Results for crystals that contain strontium: mean nearest-neighbour distance and band gap

The following table holds mean nearest-neighbour distance and band gap of 12 crystals that contain strontium, as computed with PBEsol in VASP 6.6.1.

```
crystal          structure  mean nearest-neighbour distance (Å)  band gap (eV)
SrTiO3                 R-3                                 2.00          3.682
Sr2VInO6            P4/mmm                                 2.09          0.000
Sr3NiIrO6             R-3c                                 2.14          0.000
Sr2HfSnO6             Pmna                                 2.15          2.819
Sr3HfTa2O9            Cmmm                                 2.18          0.000
Ba3SrCa2O6           P-62m                                 2.52          2.667
SrCaGa8               Cmmm                                 2.68          0.000
SrPd                  Cmcm                                 2.94          0.000
CsSrCl3                 Cm                                 2.98          4.983
SrMgGe        half-Heusler                                 3.02          0.830
Sr3Ca3Zn2Au2          Amm2                                 3.08          0.000
SrYMg4              P6_3mc                                 3.22          0.000
```

The mean nearest-neighbour distance spans from 2.00 Å for SrTiO3 to 3.22 Å for SrYMg4. Comparing the band gap with the mean nearest-neighbour distance across the table reveals no clear pattern.

PBEsol usually gives band gaps smaller than those measured.